## Computed minimum direct gaps of selected crystals of space group Cm

We calculated the minimum direct gaps of 15 crystals of space group Cm with LDA, using VASP. The results are collected in the table. We took the crystal structures from an earlier relaxation with r2SCAN. The mean atomic mass column needs no calculation, since it follows from the formula alone.

```
crystal        minimum direct gap (eV)  mean atomic mass (u)
MgCd2HgTe4                       0.437                 120.0
BeCd4Te3Se2                      0.434                  99.9
NaLiY2Te4                        0.968                  89.8
CaMg2ZnCd2Se6                    1.299                  71.1
NaLiY2Se4                        1.404                  65.5
HfSnO4                           2.903                  60.2
GaBAs2                           0.302                  57.6
HfTiO4                           3.115                  48.4
CaMg2ZnCd2S6                     1.904                  47.6
Al2Cd3SnO8                       0.967                  45.6
NaLiY2S4                         1.709                  42.0
AlGa2InO6                        2.089                  37.7
Sc2GeSnO7                        3.636                  35.7
Y2SiGeO7                         4.335                  35.5
ScAl2InO6                        3.256                  31.0
```

The largest minimum direct gap in the table belongs to Y2SiGeO7, at 4.335 eV. The smallest belongs to GaBAs2, at 0.302 eV. There is a tendency for the minimum direct gap to be smaller when the mean atomic mass is higher. Compare NaLiY2Te4 with GaBAs2. The mean atomic mass of NaLiY2Te4 is higher (89.8 u against 57.6 u), while its minimum direct gap is larger (0.968 eV against 0.302 eV), contrary to the tendency. Going down a group in the series NaLiY2S4 1.709 eV, NaLiY2Se4 1.404 eV, NaLiY2Te4 0.968 eV, the minimum direct gap decreases at every step. Averaged over the 7 crystals that contain oxygen, the minimum direct gap is 2.900 eV. The remaining crystals give a mean of 1.057 eV.

A word of caution: some of the crystals listed here exist only on paper, and calculations of this kind do not show whether all of them can be made.